Calculated volume per atom and shear modulus of crystals of two elements

For 7 crystals of two elements, the volume per atom and shear modulus were calculated with rVV10 using VASP. The results are tabulated below.

```
crystal  structure  volume per atom (Å³)  shear modulus (GPa)
MoTe2     P6_3/mmc                26.710                 26.0
ZrC      rock salt                13.325                157.6
ThN      rock salt                17.828                 86.7
SnO      rock salt                17.072                 26.9
As2Te3        R-3m                29.783                 23.4
GeTe           R3m                29.432                 21.3
PbTe     rock salt                36.092                 23.9
```

The largest volume per atom in the table belonged to PbTe (36.092 Å³), the smallest to ZrC (13.325 Å³). Crystals with a higher shear modulus mostly had a smaller volume per atom.

PbTe (shear modulus 23.9 GPa, volume per atom 36.092 Å³) and GeTe (shear modulus 21.3 GPa, volume per atom 29.432 Å³) did not fit: the crystal with the higher shear modulus had the larger volume per atom. The 4 crystals that contain tellurium had a mean volume per atom of 30.504 Å³. The others had a mean of 16.075 Å³.